### Density, band gap and effective hole mass of crystals of space group Amm2 that contain oxygen

The table lists the density, band gap and effective hole mass of 17 crystals of space group Amm2 that contain oxygen, calculated with PBE in VASP. The mean atomic mass is not a calculated result but follows from the formula.

| crystal | density (g/cm³) | band gap (eV) | hole mass (mₑ) | mean atomic mass (u) |
|---|---|---|---|---|
| MgZnCd2S2O2 | 4.33 | 1.09 | 0.439 | 51.3 |
| KHf2AlS5O | 4.34 | 1.07 | 0.879 | 59.9 |
| MgBe3O4 | 2.79 | 5.26 | 1.311 | 14.4 |
| ZnBe3O4 | 3.76 | 3.54 | 1.341 | 19.6 |
| KYTi2O6 | 4.37 | 2.29 | 1.401 | 32.0 |
| NaLuTi2O6 | 5.46 | 2.49 | 1.553 | 39.0 |
| RbLuTi2O6 | 5.99 | 2.49 | 1.596 | 45.2 |
| KSn2BiO6 | 6.79 | 0.95 | 1.614 | 58.1 |
| KScSn2O6 | 5.02 | 0.93 | 1.629 | 41.7 |
| KYHf2O6 | 6.88 | 4.03 | 1.652 | 58.1 |
| BaZr2PbO6 | 6.86 | 3.40 | 1.661 | 62.3 |
| CsLiTa2O6 | 7.26 | 2.75 | 1.691 | 59.8 |
| KScHf2O6 | 6.37 | 3.41 | 1.819 | 53.7 |
| Nb2SbO7F | 5.31 | 0.88 | 1.870 | 39.9 |
| Mg2ZnGeO4 | 3.73 | 1.33 | 2.188 | 31.3 |
| Sr2Bi2BrClO4 | 5.95 | 3.24 | 2.857 | 77.3 |
| BaZr2SnO6 | 5.88 | 3.17 | 3.247 | 53.4 |

Where the mean atomic mass is higher, the density is mostly higher too. Compare KHf2AlS5O and RbLuTi2O6: the mean atomic mass is 59.9 u for KHf2AlS5O and 45.2 u for RbLuTi2O6, while the density is 4.34 g/cm³ and 5.99 g/cm³. So the crystal with the higher mean atomic mass here has the lower density.

The lower density of KHf2AlS5O compared with RbLuTi2O6 comes from the room its atoms take up. Its volume per atom is 22.922 Å³ against 12.532 Å³, which more than offsets the heavier atoms of KHf2AlS5O, since density is mass over volume per atom. The same holds for Sr2Bi2BrClO4 and KYHf2O6: although the mean atomic mass of Sr2Bi2BrClO4 is higher, at 77.3 u against 58.1 u for KYHf2O6, the density of Sr2Bi2BrClO4 is lower, at 5.95 g/cm³ against 6.88 g/cm³. Sr2Bi2BrClO4 is less dense than KYHf2O6 even with heavier atoms. Density equals mean atomic mass over volume per atom, and the atoms of Sr2Bi2BrClO4 occupy more space (21.578 Å³ against 14.017 Å³). That volume difference is the cause. At nearly equal mean atomic mass, 59.9 u for KHf2AlS5O and 59.8 u for CsLiTa2O6, the two crystals differ clearly in density, with 4.34 g/cm³ and 7.26 g/cm³. The 3 crystals that contain magnesium have a mean density of 3.62 g/cm³, the others one of 5.73 g/cm³. Of all entries, CsLiTa2O6 has the highest density (7.26 g/cm³) and MgBe3O4 the lowest (2.79 g/cm³).